Calculated minimum optical phonon frequency, maximum zone-centre phonon frequency without LO shift and effective electron mass of crystals that contain nitrogen

Calculations with vdW-DF-cx in SIESTA 5.4.2 give the minimum optical phonon frequency, maximum zone-centre phonon frequency without LO shift and effective electron mass of the 7 crystals that contain nitrogen shown in the table.

```
crystal,structure,min. optical phonon at Γ (cm⁻¹),"max. phonon at Γ, no LO shift (cm⁻¹)",electron mass (mₑ)
ScInN2,R3m,101.0,582.59,0.199
ScAlIn2N4,Cmmm,117.0,640.32,0.144
Y2ScAlN4,Cmmm,-206.2,664.54,0.198
ScAlN2,R-3m,223.4,680.76,0.360
Sc2AlN3,I-4m2,172.4,698.85,0.643
Si3N4,P6_3/m,169.0,1033.89,0.491
HfPN3,Amm2,-69.2,1088.24,0.503
```

In most cases the maximum zone-centre phonon frequency without LO shift is higher where the effective electron mass is larger. The tendency does not hold for ScInN2 and ScAlIn2N4: the effective electron mass of ScInN2 is larger (0.199 mₑ against 0.144 mₑ), while its maximum zone-centre phonon frequency without LO shift is lower (582.59 cm⁻¹ against 640.32 cm⁻¹). The effective electron mass ranges from 0.144 mₑ for ScAlIn2N4 to 0.643 mₑ for Sc2AlN3. By convention, the table gives imaginary phonon frequencies as negative numbers, and a structure showing one is unstable in this form.